Listed here are 8 crystals that contain selenium together with their density of states near the Fermi level and net spin moment per atom, which were computed with PBEsol using GPAW. The calculations start from structures that had already been relaxed with PBE+D3(BJ). The mean atomic mass is fixed by the formula of each crystal and is therefore not a calculated quantity.

```
crystal    structure  DOS within 0.2 eV of the Fermi level (states/eV per atom)  net moment per atom (μB)  mean atomic mass (u)
ZrVSe2S2       P-3m1                                                       0.42                      0.18                    61
VWSe2S2        P-6m2                                                       0.46                      0.10                    76
ReWSe2S2       P-6m2                                                       0.48                      0.00                    99
HfVSe4          C2/m                                                       0.52                      0.18                    91
Zr2VSe4S2       C2/m                                                       0.55                      0.13                    68
ReWSe4         P-6m2                                                       0.57                      0.04                   114
TaReSe4        P-6m2                                                       0.77                      0.00                   114
ReTeSe         P-6m2                                                       0.97                      0.00                   131
```

In general, a higher mean atomic mass goes along with a smaller net spin moment per atom in this set. HfVSe4 and Zr2VSe4S2 go against this: HfVSe4 has the higher mean atomic mass of the two (91 u against 68 u), yet its net spin moment per atom is larger (0.18 μB against 0.13 μB).